The effective hole mass, band gap and effective electron mass of 7 crystals that contain aluminium are given in the table below. None of these values is measured: each was calculated with LDA in Quantum ESPRESSO. The geometries come from an earlier relaxation with r2SCAN.

| crystal | hole mass (mₑ) | band gap (eV) | electron mass (mₑ) |
|---|---|---|---|
| Al7Sb2As2P3 (R3m) | 0.26 | 0.30 | 0.34 |
| ScAl2B5P8 (Cm) | 0.34 | 0.35 | 0.36 |
| AlGa4In3N8 (Pm) | 0.34 | 0.77 | 0.12 |
| InAlN2 (R3m) | 0.34 | 0.83 | 0.13 |
| ZnAlSbTe (R3m) | 0.17 | 0.96 | 0.09 |
| Sc5Al3N8 (P3m1) | 0.44 | 1.30 | 0.58 |
| ScAlO3 (cubic perovskite) | 0.63 | 1.42 | 0.59 |

The effective hole mass is largest for ScAlO3, at 0.63 mₑ, and smallest for ZnAlSbTe, at 0.17 mₑ. On the whole, crystals with a larger effective electron mass also have a larger effective hole mass, although the pattern is not perfect. Al7Sb2As2P3 goes against this. Its effective electron mass is larger than that of AlGa4In3N8 (0.34 mₑ against 0.12 mₑ), yet its effective hole mass is smaller (0.26 mₑ against 0.34 mₑ). Sc5Al3N8 and ScAlO3 have almost the same effective electron mass (0.58 mₑ and 0.59 mₑ), but their effective hole mass differs clearly, at 0.44 mₑ and 0.63 mₑ. As is usual for LDA, the band gaps obtained are likely to be smaller than measured ones.